# Crystals of three elements: calculated mean nearest-neighbour distance and maximum zone-centre phonon frequency without LO shift

The table lists the mean nearest-neighbour distance and maximum zone-centre phonon frequency without LO shift of 15 crystals of three elements, calculated with MACE-MPA-0 in MACE. Mean atomic masses are obtained from the formula and are not results of the calculations.

```
crystal	structure	mean nearest-neighbour distance (Å)	max. phonon at Γ, no LO shift (cm⁻¹)	mean atomic mass (u)
Au10SnBi	C2	2.920	118.35	191.4
Ag2PdSn	F-43m	2.873	134.42	110.2
Mn2TeSe	P-6m2	2.758	162.46	79.1
Fe3Co2Pd7	P-4m2	2.689	211.67	85.9
Y2MgTe4	P-6m2	2.883	250.93	101.8
In2AsP	R3m	2.614	290.18	83.9
Al5SbAs4	I-4m2	2.497	344.04	55.6
HfTa3Si4	Pmm2	2.614	344.28	104.2
HfNiSi2	Pmn2_1	2.452	363.01	73.3
Ni7PdSi8	Pm	2.301	386.13	46.4
VSi2B	R3m	2.193	512.21	29.5
Ta3W3C4	P3m1	2.158	631.95	114.2
MoSiC2	P-4m2	1.922	705.65	37.0
Ca2GeO4	P2_1/c	1.935	734.67	31.0
ReW2O9	P-3m1	1.907	989.14	58.2
```

The maximum zone-centre phonon frequency without LO shift spans from 118.35 cm⁻¹ for Au10SnBi to 989.14 cm⁻¹ for ReW2O9. The mean nearest-neighbour distance mostly decreases as the maximum zone-centre phonon frequency without LO shift increases. Y2MgTe4 departs from this trend. Its maximum zone-centre phonon frequency without LO shift is higher than that of Mn2TeSe (250.93 cm⁻¹ against 162.46 cm⁻¹), yet its mean nearest-neighbour distance is larger (2.883 Å against 2.758 Å).